Calculated band gaps for crystals of space group P3m1 that contain carbon

Calculations with PBE in the unnamed plane-wave code provide the band gaps of the 12 crystals of space group P3m1 that contain carbon compiled below. Unlike the other quantities, the mean atomic mass is obtained from the formula rather than from the calculations.

```
crystal  band gap (eV)  mean atomic mass (u)
Hf5C3             0.00                116.06
SiGe5C6           2.14                 38.61
WC4               0.54                 46.38
SiC2              1.46                 17.37
Si5GeC6           2.16                 23.76
WSi2C3            0.77                 46.01
Hf2C5             0.00                 59.58
Si5C19            0.00                 15.36
SiGe3C4           2.23                 36.75
SiC               2.34                 20.05
Si5C3             0.00                 22.06
Si4C3             0.00                 21.20
```

The table reveals no consistent connection between band gap and mean atomic mass. The 3 crystals that contain germanium have a mean band gap of 2.18 eV, the others one of 0.57 eV.